Calculations with PBEsol in VASP give the mean nearest-neighbour distance and density of states near the Fermi level of the 9 crystals that contain arsenic listed in the table below.

| crystal | mean nearest-neighbour distance (Å) | DOS within 0.2 eV of the Fermi level (states/eV per atom) |
|---|---|---|
| Al2GaAsN2 (Cm) | 2.00 | 0.11 |
| Al2GaAs2N (P3m1) | 2.19 | 0.10 |
| Zr2Hf2AsC3 (R-3m) | 2.34 | 0.20 |
| GaSbAsP (Pmm2) | 2.47 | 0.47 |
| Pd2As (P-62m) | 2.52 | 0.56 |
| BaCu2AsP (I4mm) | 2.56 | 0.47 |
| WSiAs (P4/nmm) | 2.56 | 0.51 |
| Hf3Ru3BiAs2 (P3) | 2.60 | 0.48 |
| BaNa6As (R-3m) | 3.18 | 0.54 |

Of all the crystals in the table, Pd2As has the highest density of states near the Fermi level, 0.56 states/eV per atom, and Al2GaAs2N the lowest, 0.10 states/eV per atom. The mean nearest-neighbour distance tends to follow the density of states near the Fermi level. Crystals whose density of states near the Fermi level is higher mostly show a larger mean nearest-neighbour distance, though not in every case.

Compare Pd2As with Hf3Ru3BiAs2. The density of states near the Fermi level is 0.56 states/eV per atom for Pd2As and 0.48 states/eV per atom for Hf3Ru3BiAs2, so that of Pd2As is higher. Even so, the mean nearest-neighbour distance of Pd2As, 2.52 Å, is smaller than that of Hf3Ru3BiAs2, 2.60 Å. The 3 crystals that contain gallium have a mean density of states near the Fermi level of 0.23 states/eV per atom, the others one of 0.46 states/eV per atom.